## Calculated band gap and electronic permittivity of crystals of space group P6_3mc

The band gap and electronic permittivity of 6 crystals of space group P6_3mc were calculated with AM05, using VASP, and are collected in the table. The crystal structures had previously been relaxed with PBEsol.

```
crystal,band gap (eV),electronic relative permittivity
Al2InN3,1.3,5.57
SiC,2.1,7.19
ScAl2N3,3.2,5.52
Al2GaN3,3.2,4.90
MgS,3.5,4.04
Al2BN3,4.3,4.80
```

Of all the entries, SiC has the highest electronic permittivity, at 7.19. The lowest is that of MgS, at 4.04. Crystals with a higher electronic permittivity mostly have a smaller band gap. The tendency does not hold for SiC and Al2InN3. Although SiC has the higher electronic permittivity of the two (7.19, 5.57), its band gap of 2.1 eV is larger than the 1.3 eV of Al2InN3.

With AM05, calculated band gaps tend to come out smaller than those measured.